Crystals of space group I4/mmm that contain arsenic compared by density and lattice parameter a

Using CP2K and the PBEsol method, we computed the density and lattice parameter a for 7 crystals of space group I4/mmm that contain arsenic, and the table gathers them in one place.

```json
[
  {"crystal": "Sr2Ti2As2OF2", "density (g/cm³)": 4.99, "a (Å)": 4.027},
  {"crystal": "SrCr2As2", "density (g/cm³)": 5.70, "a (Å)": 3.946},
  {"crystal": "CaNi2As2", "density (g/cm³)": 6.25, "a (Å)": 4.062},
  {"crystal": "SrNi2As2", "density (g/cm³)": 6.74, "a (Å)": 4.147},
  {"crystal": "BaNi2As2", "density (g/cm³)": 6.80, "a (Å)": 4.129},
  {"crystal": "CaPd2As2", "density (g/cm³)": 7.04, "a (Å)": 4.318},
  {"crystal": "BaAg2As2", "density (g/cm³)": 7.22, "a (Å)": 4.525}
]
```

The lattice parameter a and the density are broadly linked, in that crystals with a larger lattice parameter a mostly show a higher density. The tendency does not hold everywhere. Compared with SrCr2As2, Sr2Ti2As2OF2 has a larger lattice parameter a (4.027 Å against 3.946 Å) but a lower density (4.99 g/cm³ against 5.70 g/cm³).

The largest lattice parameter a belongs to BaAg2As2 (4.525 Å), while SrCr2As2 has the smallest (3.946 Å). Of the crystals in the table, 3 contain strontium. Their mean lattice parameter a is 4.040 Å, against 4.258 Å for the others.